Each row is one of 10 crystals of space group Pbcn, with its refractive index and lattice parameter b as calculated with PBE in VASP 6.6.1.

```
crystal,long-wavelength refractive index,b (Å)
Ga2O3,2.185,5.08
SiO2,1.881,5.08
GeO2,2.173,5.41
MgH2,2.005,5.43
TiO2,2.727,5.58
MgF2,1.409,5.63
ZnF2,1.600,5.79
Y2O3,2.072,5.79
ZrO2,2.254,5.80
CdF2,1.609,6.19
```

If we look down the refractive index column, TiO2 has the highest refractive index, 2.727, while MgF2 has the lowest refractive index, 1.409. Knowing the refractive index of one of these crystals wouldn't let us guess its lattice parameter b with any confidence. Here's one grouping: 3 crystals that contain fluorine, with a mean refractive index of 1.539, and the others, with a mean of 2.185.